What follows is a table of maximum atomic spin moment and gap between filled and empty levels for 8 point defects in crystals that contain oxygen, all of it calculated with TM in VASP 6.6.1. The geometries were relaxed beforehand, using r2SCAN.

\begin{tabular}{lrrrr}
\hline
crystal & crystal structure & defect & max. spin moment of an atom (μB) & gap between filled and empty levels (eV) \\
\hline
Ti4Bi2O11 & C2/m & Ge-doped, cell of 51 atoms & 0.3 & 0.944 \\
SrSiO3 & C2/c & Ga-doped, cell of 30 atoms & 0.2 & 0.020 \\
AlAgSiO4 & I-4 & Ga-doped, cell of 35 atoms & 0.1 & 0.000 \\
LiTaO3 & R3c & Fe-doped, cell of 40 atoms & 3.2 & 0.000 \\
SrTiO3 & I4/mcm & Ir-doped, cell of 40 atoms & 0.6 & 0.000 \\
SnO2 & P4\_2/mnm & Mn-doped, cell of 24 atoms & 2.8 & 1.433 \\
CaO & rock salt & 6.25\% Ge & 0.7 & 0.000 \\
GeO2 & P4\_12\_12 & Fe-doped, cell of 24 atoms & 3.1 & 1.071 \\
\hline
\end{tabular}

In this table I find no clear connection between the gap between filled and empty levels and the maximum atomic spin moment.